## A look at mean nearest-neighbour distance and minimum direct gap in single layers

For 9 single layers, the mean nearest-neighbour distance and minimum direct gap shown below come from calculations with HSE06, run in VASP.

| crystal | mean nearest-neighbour distance (Å) | minimum direct gap (eV) |
|---|---|---|
| MgCl2 | 2.5038 | 7.49 |
| PbBrF | 2.7566 | 4.55 |
| Mo2TeS3 | 2.4352 | 2.03 |
| W2TeS3 | 2.4435 | 2.15 |
| Ge2Bi2Se5 | 2.8261 | 1.15 |
| PbIF | 2.8341 | 3.63 |
| PbClF | 2.7047 | 5.35 |
| GeBiSbSe4 | 2.7178 | 0.74 |
| GeBiSbS4 | 2.5684 | 0.87 |

As for mean nearest-neighbour distance and minimum direct gap, the table gives no sign that one tracks the other. The 3 crystals that contain germanium have a mean minimum direct gap of 0.92 eV, the others one of 4.20 eV.